The following table gives density, mean nearest-neighbour distance and maximum atomic spin moment for 11 crystals that contain nickel, as calculated by the unnamed code at the PBEsol level.

```
crystal	structure	density (g/cm³)	mean nearest-neighbour distance (Å)	max. spin moment of an atom (μB)
NiCuAg	P3m1	9.9	2.52	0.20
Ni2Pt7Ir	Cm	19.7	2.63	0.72
TiZnNi3SiO8	R3m	5.4	1.83	1.51
MnCo2Ni	P3m1	9.4	2.41	1.56
Co2Ni4Pt3	C2/m	14.3	2.51	1.86
Fe2Ni	I4/mmm	8.7	2.44	2.38
Fe2Ni	C2/m	8.7	2.45	2.44
FeNi3Ir3Ge	P4mm	14.8	2.53	2.52
ZnFe2Ni3	P4/mmm	8.9	2.48	2.61
AlFeNiIr	Pmmm	11.2	2.56	2.75
MnFeNi6	Fm-3m	9.0	2.48	3.07
```

Mean nearest-neighbour distance and density tend to rise together across the table. Fe2Ni (C2/m) and MnCo2Ni do not follow this tendency. The mean nearest-neighbour distance of Fe2Ni (C2/m) is larger (2.45 Å vs. 2.41 Å), yet its density is lower than that of MnCo2Ni (8.7 g/cm³ vs. 9.4 g/cm³). Crystals that contain iridium (3 entries) have a mean density of 15.2 g/cm³, the others one of 9.3 g/cm³.